# Calculated gap between filled and empty levels and defect formation energy for point defects in crystals that contain cadmium

The table below gives the gap between filled and empty levels and defect formation energy of 9 point defects in crystals that contain cadmium, as calculated with PBEsol in CP2K.

```
crystal	crystal structure	defect	gap between filled and empty levels (eV)	defect formation energy (eV)
Cd2TeSe	C222	Cd-on-Te antisite, −3.6% biaxial strain in the (110) plane, cell of 32 atoms	0.56	2.5
CdTe	zinc blende	Cd interstitial, cell of 33 atoms	0.12	2.6
ZnCd3SeS3	P3m1	S vacancy (site 2 of 3), cell of 31 atoms	1.41	2.8
Zn4CdTe4Se	R3m	Zn vacancy (site 1 of 4), cell of 29 atoms	0.00	1.9
Cd2HgS3	I-4m2	Hg interstitial, +1% biaxial strain in the (001) plane, cell of 31 atoms	0.52	2.2
Cd2SeS	P3m1	S-on-Se antisite (site 2 of 2), cell of 32 atoms	0.61	-0.3
ZnCdSiO4	I2_12_12_1	Cd-on-Si antisite, cell of 28 atoms	0.00	9.6
ZnCd2SeS2	P3m1	S vacancy (site 3 of 4), cell of 35 atoms	0.58	2.9
HgCdTe2	P3m1	Cd vacancy, cell of 35 atoms	0.00	1.9
```

Averaged over the 4 crystals that contain sulfur, the gap between filled and empty levels comes to 0.78 eV. The other crystals give a mean of 0.14 eV. No clear tendency is found when the defect formation energy is compared with the gap between filled and empty levels in this set. The energies listed are for neutral defects, where atoms are exchanged with the pure elements.